Survey of crystals that contain tellurium: maximum zone-centre phonon frequency without LO shift and transverse speed of sound

This table gives calculated maximum zone-centre phonon frequency without LO shift and transverse speed of sound for 6 crystals that contain tellurium. The method is PET-OMAD-S, and the program is UPET.

```
crystal      structure  max. phonon at Γ, no LO shift (cm⁻¹)  transverse speed of sound (km/s)
Hg4Te2SeS         P3m1                                250.56                             1.232
RbInTe2         I4/mcm                                182.42                             1.306
In6Te7          P2_1/m                                180.50                             1.401
MgAg2SnTe3S         Cc                                330.64                             1.546
B2Te5             I4/m                                628.89                             2.117
Mg3Zn3TeS5        P3m1                                386.49                             2.442
```

B2Te5 has the highest maximum zone-centre phonon frequency without LO shift in the table, 628.89 cm⁻¹, and In6Te7 has the lowest, at 180.50 cm⁻¹. Crystals with a higher transverse speed of sound mostly have a higher maximum zone-centre phonon frequency without LO shift as well. In6Te7 and Hg4Te2SeS go against the tendency. With 1.401 km/s against 1.232 km/s, the transverse speed of sound of In6Te7 is higher, while its maximum zone-centre phonon frequency without LO shift, 180.50 cm⁻¹, is lower than that of Hg4Te2SeS, 250.56 cm⁻¹.